## Computed isotopically pure lattice thermal conductivities at 300 K for a set of crystals of space group P3m1

The isotopically pure lattice thermal conductivities at 300 K in this table belong to 12 crystals of space group P3m1 and result from calculations with PET-OMat-S in UPET. The mean atomic mass is not a result of the calculations. It follows directly from the formula.

```
crystal      mean atomic mass (u)  lattice thermal conductivity at 300 K, single isotopes (W/(m K))
TiSi2C3                        23                                                               114
Al3Ga2InN6                     35                                                                87
InAlN2                         42                                                                79
AlGaInN3                       42                                                                75
Sc2InN3                        41                                                                47
AlGaSbP                        62                                                                21
AlGa2SbAs2                     73                                                                17
MgZn3S4                        44                                                                16
MgZn3Se4                       67                                                                11
MgZn5Se2S4                     53                                                                11
MgZn3Te4                       91                                                                 9
AlIn5Sb3As3                    99                                                                 5
```

You can see a tendency for the isotopically pure lattice thermal conductivity at 300 K to be lower where the mean atomic mass is higher. AlGa2SbAs2 does not fit this tendency: its mean atomic mass is higher than that of MgZn5Se2S4 (73 u against 53 u), yet its isotopically pure lattice thermal conductivity at 300 K is higher, 17 W/(m K) against 11 W/(m K). Take the series MgZn3S4 16 W/(m K), MgZn3Se4 11 W/(m K), MgZn3Te4 9 W/(m K): one element moves down its group, and the isotopically pure lattice thermal conductivity at 300 K goes down at every step.